Below are densities of states near the Fermi level of 11 crystals of space group P4/mmm that contain copper. The values come from LAK calculations run in VASP. All structures were relaxed with PBEsol before these calculations. Mean atomic mass follows directly from composition and needs no calculation.

```
crystal    mean atomic mass (u)  DOS within 0.2 eV of the Fermi level (states/eV per atom)
LiCu4As2P                 55.24                                                        0.5
Al4Cu3Pt                  61.71                                                        0.2
LiCdCu6                   62.58                                                        0.3
Ti2AlCu                   46.57                                                        1.1
Al4CuIr                   60.62                                                        0.4
ZnNiCu2                   62.79                                                        0.3
CoCuMo2                   78.59                                                        0.9
Co2NiCu                   60.03                                                        0.8
Mg6CuAu                   50.79                                                        0.3
Cu3Ru                     72.93                                                        0.8
HfVCu2O4                  52.56                                                        0.2
```

The mean atomic mass of Al4CuIr and Co2NiCu is almost equal, 60.62 u and 60.03 u. Their density of states near the Fermi level differs clearly: 0.4 states/eV per atom against 0.8 states/eV per atom. Mean atomic mass and density of states near the Fermi level show no clear relation in this table.